For 14 crystals that contain arsenic, the table gives the density and mean nearest-neighbour distance as calculated with PBE in VASP.

```
crystal	structure	density (g/cm³)	mean nearest-neighbour distance (Å)
Sb2AsNF	C2/m	5.339	2.15
AlGa3As2P2	Fmm2	4.185	2.42
Al2GaInAsP3	Ima2	3.699	2.43
V3As	Pm-3n	7.136	2.44
In5AsP3N	P1	5.106	2.44
Ni8BiSbAs6	Fmm2	8.298	2.45
LiCoAs	P4/nmm	5.446	2.46
AlGa2InAs4	P-42m	4.812	2.52
AlGa4In3As8	Pm	5.017	2.53
RbCd2AsS	I-4m2	4.174	2.70
ZrAs	rock salt	6.740	2.74
Sn3As4	Fd-3m	5.541	2.75
Mg14SiAs	Amm2	2.115	3.01
Cs2PdBiAs	Amm2	5.488	3.02
```

Of all entries, Cs2PdBiAs shows the largest mean nearest-neighbour distance (3.02 Å), while Sb2AsNF shows the smallest mean nearest-neighbour distance (2.15 Å). We see no clear link between the density and the mean nearest-neighbour distance here. Compare LiCoAs and Cs2PdBiAs. Their density nearly matches (5.446 g/cm³, 5.488 g/cm³), while the mean nearest-neighbour distance clearly differs (2.46 Å, 3.02 Å).